We calculated the change in volume per atom and distance to the site's neighbours of 8 phosphorus-doped crystals that contain sulfur with PBE+D3(BJ) in VASP and list the results below.

\begin{tabular}{lrrrr}
\hline
crystal & crystal structure & defect & change in volume (\%) & mean distance to neighbours (Å) \\
\hline
TaWS4 & P-6m2 & P-doped, cell of 24 atoms & -0.10 & 2.4539 \\
TiSeS & P-3m1 & P-doped, cell of 24 atoms & -1.13 & 2.4502 \\
TaNbS4 & P-6m2 & P-doped, cell of 24 atoms & -1.51 & 2.4783 \\
HfS2 & CdI2 type & P-doped, +1.6\% biaxial strain in the (0001) plane, cell of 27 atoms & -1.65 & 2.5671 \\
WMoS4 & R3m & P-doped, +1\% biaxial strain in the (0001) plane, cell of 24 atoms & -2.03 & 2.4230 \\
TiSnSeS3 & P3m1 & P-doped, cell of 24 atoms & -2.33 & 2.4556 \\
Mo3TeSe4S & Cm & P-doped, cell of 27 atoms & -2.43 & 2.4185 \\
SnSeS & P2\_1/m & P-doped, cell of 24 atoms & -3.07 & 2.6180 \\
\hline
\end{tabular}

The smallest change in volume per atom, −3.07 %, belongs to P-doped SnSeS, and the largest, −0.10 %, to P-doped TaWS4. Between the change in volume per atom and the distance to the site's neighbours of these crystals there is no clear connection. Of the crystals listed, 4 contain selenium. Their change in volume per atom averages −2.24 %, that of the others −1.32 %.